The following table contains maximum zone-centre phonon frequency without LO shift and Poisson's ratio for 16 crystals that contain boron. The values were calculated with MACE at the MACE-MPA-0+D3(BJ) level.

```
crystal            max. phonon at Γ, no LO shift (cm⁻¹)  Poisson's ratio
Al2GaB2As5 (Imm2)                                 457.4           0.3109
Ga2BP3 (Imm2)                                     526.8           0.2871
In2BP3 (Imm2)                                     563.5           0.3456
GaCu2BS4 (I-4)                                    567.4           0.3223
Ga3BP4 (R3m)                                      572.3           0.3057
B6As5N (P31m)                                     619.0           0.2650
B6Sb5N (P31m)                                     643.0           0.3206
Ga5BN6 (R3)                                       737.4           0.2571
ScAlB2N4 (P-42m)                                  888.8           0.3378
B2S3 (P3_121)                                     902.8           0.2313
Al2B3PN4 (Imm2)                                   912.6           0.2693
GaB3PN3 (Cm)                                     1049.9           0.2673
GaB3PN3 (Pmm2)                                   1100.2           0.3306
AlB3PN3 (Cm)                                     1130.3           0.2875
SrSc2B2O7 (R32)                                  1192.3           0.3887
LiBH8O7 (P-1)                                    3654.7           0.3052
```

Among the crystals listed, SrSc2B2O7 has the highest Poisson's ratio, at 0.3887, and B2S3 the lowest, at 0.2313. Within this set of crystals, the Poisson's ratio shows no evident dependence on the maximum zone-centre phonon frequency without LO shift. A close match in the maximum zone-centre phonon frequency without LO shift is found between ScAlB2N4 and B2S3 (888.8 cm⁻¹ and 902.8 cm⁻¹). Their Poisson's ratios, 0.3378 and 0.2313, are clearly apart.